Crystals of four elements and their calculated Debye temperature, effective electron mass, formation energy and bulk modulus

For 15 crystals of four elements, the Debye temperature, effective electron mass, formation energy and bulk modulus were calculated with PBEsol, using the unnamed code, and are collected in the table that follows.

| crystal | structure | elastic Debye temperature (K) | electron mass (mₑ) | formation energy (eV/atom) | bulk modulus (GPa) |
|---|---|---|---|---|---|
| AlAgSiTe4 | I-4 | 202.13 | 0.4 | -0.1890 | 33.9 |
| MgCd3Te2Se2 | P3m1 | 169.87 | 0.1 | -0.5694 | 44.1 |
| ZnCd2Hg2S5 | Cm | 209.48 | 0.1 | -0.4932 | 63.7 |
| Ga5AsP3N | Imm2 | 421.77 | 0.1 | -0.2879 | 92.5 |
| Nb2Ag2N3F3 | C2 | 256.16 | 1.7 | -1.2202 | 108.0 |
| MgZnCd2O4 | Amm2 | 304.04 | 0.1 | -1.5121 | 117.1 |
| Zr2CoAuSn2 | R3m | 325.33 | 1.2 | -0.6643 | 132.2 |
| SiGeSnN4 | Pm | 500.65 | 0.3 | -0.2864 | 142.0 |
| Ba3ZrSn2O9 | P4/mmm | 510.79 | 0.3 | -2.6701 | 155.4 |
| ZnAlNO | Pca2_1 | 605.90 | 0.3 | -1.5229 | 169.9 |
| HfZnGa2N4 | I-42m | 435.34 | 0.4 | -0.7239 | 171.5 |
| Ba2HfTiO6 | P4/mmm | 537.23 | 0.6 | -3.3151 | 174.2 |
| AlGaCu2O4 | P2/c | 540.79 | 0.6 | -1.7398 | 174.3 |
| ScZnAlO4 | Imma | 659.84 | 0.4 | -2.7926 | 174.8 |
| LuYAl2O6 | Imm2 | 594.13 | 0.8 | -3.3672 | 200.0 |

The Debye temperature is highest for ScZnAlO4, which reaches 659.84 K, and lowest for MgCd3Te2Se2, which has 169.87 K. A higher Debye temperature is generally accompanied by a higher bulk modulus in this table.

One exception is Ga5AsP3N. Its Debye temperature of 421.77 K exceeds the 304.04 K of MgZnCd2O4, while its bulk modulus, at 92.5 GPa, is lower than that of MgZnCd2O4, at 117.1 GPa. If we separate the 3 crystals that contain cadmium from the rest, we find a mean Debye temperature of 227.80 K for them and of 465.84 K for the others.